## Films that contain zirconium and their calculated surface energy and work function

We calculated the surface energy and work function of 8 films that contain zirconium using r2SCAN as implemented in GPAW 26.7.0, and the results are collected in the following table.

```
crystal         crystal structure   film  surface energy (J/m²)  work function (eV)
ZrTiCN(110)                P4/mmm  6.7 Å                    1.4               2.939
ZrC(001)                rock salt  7.0 Å                    1.7               3.717
ZrBeB(11-20)                P-6m2  8.5 Å                    3.0               3.735
Zr2Fe(101)                 I4/mcm  8.3 Å                    1.9               3.737
ZrWSi2(010)                Pmc2_1  5.0 Å                    1.8               3.953
ZrTi2N3(10-10)              P-3m1  8.0 Å                    2.7               4.022
ZrHfSi2(110)               P4/mmm  8.0 Å                    1.1               4.585
ZrHfO4(100)                  Cmmm  3.4 Å                    2.3               5.949
```

Of all entries, ZrHfO4(100) shows the largest work function, 5.949 eV, and ZrTiCN(110) the smallest, 2.939 eV. No systematic connection between the work function and the surface energy is apparent in these data.